# Mean nearest-neighbour distance, formation energy and maximum zone-centre phonon frequency without LO shift for a set of crystals that contain nitrogen

This table summarizes calculated values of mean nearest-neighbour distance, formation energy and maximum zone-centre phonon frequency without LO shift for 10 crystals that contain nitrogen. Each value comes from PET-OMat-S, as implemented in UPET.

| crystal | mean nearest-neighbour distance (Å) | formation energy (eV/atom) | max. phonon at Γ, no LO shift (cm⁻¹) |
|---|---|---|---|
| AlGa4P4N (R3m) | 2.2496 | -0.389 | 563 |
| InCo6BiN2 (P4/mmm) | 2.1069 | 0.083 | 539 |
| Si3N4 (P31c) | 1.7400 | -1.165 | 998 |
| ScGa2B3N6 (P3m1) | 1.7048 | -0.547 | 1155 |
| ZrHfNbN3 (P3m1) | 2.2411 | -1.537 | 520 |
| V3In2N (P4_132) | 2.3104 | -0.128 | 441 |
| ZrHfTiN3 (P3m1) | 2.2112 | -1.782 | 541 |
| HfNb3CN3 (Amm2) | 2.2003 | -1.091 | 701 |
| Li6BiN (P-6m2) | 2.2644 | -0.232 | 552 |
| Hf3Si3N8 (R3) | 1.8075 | -1.211 | 899 |

- At one end of the range stands ScGa2B3N6, with a maximum zone-centre phonon frequency without LO shift of 1155 cm⁻¹, and at the other V3In2N, with 441 cm⁻¹.
- The maximum zone-centre phonon frequency without LO shift and the mean nearest-neighbour distance broadly move in opposite directions: where the maximum zone-centre phonon frequency without LO shift is higher, the mean nearest-neighbour distance is usually smaller.
- Not every pair follows this pattern. Although AlGa4P4N has a higher maximum zone-centre phonon frequency without LO shift than InCo6BiN2, 563 cm⁻¹ versus 539 cm⁻¹, its mean nearest-neighbour distance of 2.2496 Å is larger than that of InCo6BiN2, which is 2.1069 Å.
- A second exception concerns Li6BiN and ZrHfNbN3. Although Li6BiN has the higher maximum zone-centre phonon frequency without LO shift (552 cm⁻¹ against 520 cm⁻¹), its mean nearest-neighbour distance is larger than that of ZrHfNbN3 (2.2644 Å against 2.2411 Å).

A calculation of this type cannot tell us whether each crystal is possible to make. Some of those listed have only been described on paper.